Values of ionisation energy and mean nearest-neighbour distance are given for 17 films with (11-20) faces. All were obtained from PBEsol calculations performed with VASP 6.6.1.

| crystal | crystal structure | film | ionisation energy (eV) | mean nearest-neighbour distance (Å) |
|---|---|---|---|---|
| Ca4Sb2Se(11-20) | P-6m2 | 7.4 Å | 3.67 | 2.8871 |
| CaPbTeS(11-20) | – | 9 Å, S at the surface | 4.59 | 2.8321 |
| BiSb3(11-20) | R3m | 6.6 Å | 4.55 | 2.8241 |
| GaInTe2(11-20) | R-3m | 4.2 Å | 5.19 | 2.7914 |
| AlIn2Sb2As(11-20) | P3m1 | 6.6 Å | 4.90 | 2.6547 |
| AlInAs2(11-20) | R3m | 10.4 Å | 5.14 | 2.5087 |
| Al3In2SbAs4(11-20) | R3m | 6.3 Å | 5.15 | 2.5047 |
| Al2In3As3P2(11-20) | R3m | 6.2 Å | 5.26 | 2.4562 |
| GaAlP2(11-20) | – | 8 Å, P at the surface | 5.58 | 2.3316 |
| ScInN2(11-20) | R-3m | 9.8 Å | 4.26 | 2.1553 |
| CdSiTeC(11-20) | R3m | 3.9 Å | 5.41 | 2.0393 |
| Y2ScAlO6(11-20) | P-6m2 | 3.5 Å | 5.92 | 1.9459 |
| GaAgO2(11-20) | P3m1 | 7.8 Å | 6.07 | 1.9246 |
| LiGaO2(11-20) | R-3m | 5.8 Å | 6.06 | 1.9126 |
| LiTaO3(11-20) | R3c | 10.3 Å | 6.84 | 1.8971 |
| GaInCu2O4(11-20) | P-3m1 | 7.8 Å | 4.66 | 1.8833 |
| TaCuO3(11-20) | R-3c | 7.8 Å | 5.71 | 1.8788 |

The ionisation energy ranges from 3.67 eV for Ca4Sb2Se(11-20) to 6.84 eV for LiTaO3(11-20). The mean nearest-neighbour distance tends to fall as the ionisation energy rises across the table. GaAlP2(11-20) and GaInCu2O4(11-20) are one exception. GaAlP2(11-20) has the higher ionisation energy of the two, 5.58 eV compared with 4.66 eV, while its mean nearest-neighbour distance, 2.3316 Å, is larger than that of GaInCu2O4(11-20), 1.8833 Å. GaInTe2(11-20) and ScInN2(11-20) also run counter to the tendency. Although GaInTe2(11-20) has the higher ionisation energy, at 5.19 eV compared with 4.26 eV, its mean nearest-neighbour distance of 2.7914 Å is larger than the 2.1553 Å of ScInN2(11-20). Although their ionisation energy is almost equal, 4.59 eV for CaPbTeS(11-20) and 4.66 eV for GaInCu2O4(11-20), the two differ clearly in mean nearest-neighbour distance: 2.8321 Å against 1.8833 Å. The 6 crystals that contain oxygen have a mean ionisation energy of 5.88 eV, the others a mean of 4.88 eV.